### Band gap and electron affinity of films with (110) faces

The table below lists the band gap and electron affinity of 7 films with (110) faces, all calculated with optB86b-vdW in VASP. The atomic positions and cell shapes were taken from r2SCAN relaxations done beforehand.

| crystal | crystal structure | film | band gap (eV) | electron affinity (eV) |
|---|---|---|---|---|
| PbO2(110) | rutile | 7.1 Å | 0.36 | 7.40 |
| InAgSe2(110) | I-42d | 13.1 Å | 0.78 | 4.91 |
| InAs(110) | zinc blende | 17.2 Å | 0.34 | 4.61 |
| Ge2N2O(110) | Cmc2_1 | 19.7 Å | 2.20 | 4.50 |
| WSnO4(110) | I4_1md | 9.5 Å | 1.89 | 4.39 |
| ZnTe(110) | zinc blende | 12.8 Å | 1.55 | 3.73 |
| PaYO4(110) | I4_1/amd | 7.5 Å | 2.90 | 2.21 |

The largest electron affinity in the table belongs to PbO2(110), at 7.40 eV, and the smallest electron affinity to PaYO4(110), at 2.21 eV. Where the electron affinity is larger, the band gap is usually smaller. Ge2N2O(110) and ZnTe(110) do not fit the pattern. The electron affinity of Ge2N2O(110), 4.50 eV, is larger than that of ZnTe(110), 3.73 eV, but its band gap is larger: 2.20 eV versus 1.55 eV.